### Computed maximum atomic spin moment and density of states near the Fermi level for a set of point defects in crystals that contain cobalt

Calculations with PBE, carried out in VASP 6.6.1, gave the maximum atomic spin moment and density of states near the Fermi level of 9 point defects in crystals that contain cobalt shown in the table.

| crystal | crystal structure | defect | max. spin moment of an atom (μB) | DOS within 0.4 eV of the Fermi level (states/eV per atom) |
|---|---|---|---|---|
| Co3Ge2 | P-6m2 | Sn-doped, cell of 30 atoms | 0.9 | 1.079 |
| GaCo | CsCl type | Ge-doped, cell of 32 atoms | 0.3 | 0.607 |
| Al6CoIr5 | Cmmm | Ir vacancy (site 2 of 3), cell of 35 atoms | 0.4 | 0.288 |
| FeCoB | Fmmm | 12.5% C | 2.0 | 0.868 |
| FeCoB2 | Pmn2_1 | B vacancy (site 2 of 2), cell of 31 atoms | 1.9 | 0.706 |
| TaAlCo2 | P4/mmm | 12.5% V | 0.5 | 0.754 |
| CoPd3 | Cu3Au type | Pd-on-Co antisite, cell of 32 atoms | 2.1 | 1.411 |
| CaCo2P2 | I4/mmm | Co-on-P antisite, cell of 25 atoms | 0.8 | 0.752 |
| Co2B | I4/mcm | Se-doped, cell of 24 atoms | 1.1 | 1.047 |

A tendency was seen for the maximum atomic spin moment to be larger in crystals with a higher density of states near the Fermi level. The trend was broken by Sn-doped Co3Ge2 and FeCoB with 12.5% C: although the density of states near the Fermi level was higher for Sn-doped Co3Ge2 (1.079 states/eV per atom) than for FeCoB with 12.5% C (0.868 states/eV per atom), the maximum atomic spin moment of Sn-doped Co3Ge2 was smaller, at 0.9 μB against 2.0 μB. Grouping the crystals showed that the 3 that contain boron had an average maximum atomic spin moment of 1.7 μB, while the remaining ones had an average of 0.8 μB. Among these crystals, the maximum atomic spin moment reached its maximum of 2.1 μB for the Pd-on-Co antisite in CoPd3 and its minimum of 0.3 μB for Ge-doped GaCo.